For 8 crystals of space group P-62m that contain nitrogen we calculated the mean nearest-neighbour distance and density with PBE, using the unnamed code. The results are collected in the table below. The mean atomic mass is listed for reference only. It is taken from the formula and was not calculated.

| crystal | mean nearest-neighbour distance (Å) | density (g/cm³) | mean atomic mass (u) |
|---|---|---|---|
| Zr2HfTa3N6 | 2.228 | 12.1 | 82.3 |
| Ta2NbN3 | 2.099 | 11.9 | 82.8 |
| Ta2WN3 | 2.063 | 14.3 | 98.0 |
| ZrHf2Ta3N6 | 2.224 | 13.2 | 89.6 |
| Ba2H3S6N | 1.789 | 3.0 | 40.3 |
| Ba2H3NO6 | 1.377 | 3.9 | 32.3 |
| Sr2H3Se6N | 1.908 | 4.1 | 55.5 |
| NbN | 2.091 | 7.7 | 53.5 |

The largest mean nearest-neighbour distance in the table belongs to Zr2HfTa3N6, and the smallest mean nearest-neighbour distance belongs to Ba2H3NO6. Sorting by density and by mean nearest-neighbour distance gives broadly similar orders, since crystals with a higher density tend to have a larger mean nearest-neighbour distance. A counterexample: Ta2WN3 (density 14.3 g/cm³, mean nearest-neighbour distance 2.063 Å) and Zr2HfTa3N6 (density 12.1 g/cm³, mean nearest-neighbour distance 2.228 Å). The density of Ta2WN3 is higher, yet its mean nearest-neighbour distance is smaller.

Whether all of these crystals can be made is not something these calculations show, and a few exist only on paper.